We consider 7 sulfur-doped crystals. For each of them, substitution energy and gap between filled and empty levels were calculated with PBEsol, using CP2K.

```
crystal,crystal structure,defect,substitution energy (eV),gap between filled and empty levels (eV)
MgCd5Te3Se3,P3m1,"S-doped, cell of 36 atoms",-0.7,0.20
SnTe,rock salt,"S-doped, cell of 32 atoms",-0.1,0.14
Sc2InN3,Immm,"S-doped, cell of 30 atoms",1.4,0.00
LaBN2,P-1,"S-doped, cell of 24 atoms",1.7,0.00
SrBi2O6,P-31m,"S-doped, cell of 27 atoms",1.8,0.40
BaGeB2O6,R-3,"S-doped, cell of 40 atoms",3.7,3.18
SiO2,P1,"S-doped, cell of 60 atoms",3.7,4.81
```

- Some crystals here contain oxygen, namely 3 of them. Their substitution energy averages 3.1 eV. The rest average 0.6 eV.
- There is a general trend between the gap between filled and empty levels and the substitution energy. It is not strict, but a larger gap between filled and empty levels mostly means a higher substitution energy.
- An example against the trend is S-doped MgCd5Te3Se3 compared with S-doped LaBN2. With 0.20 eV against 0.00 eV, S-doped MgCd5Te3Se3 has the larger gap between filled and empty levels. Its substitution energy, however, is lower: -0.7 eV against 1.7 eV.

The defects are neutral. Their energies are for atoms exchanged with the pure elements.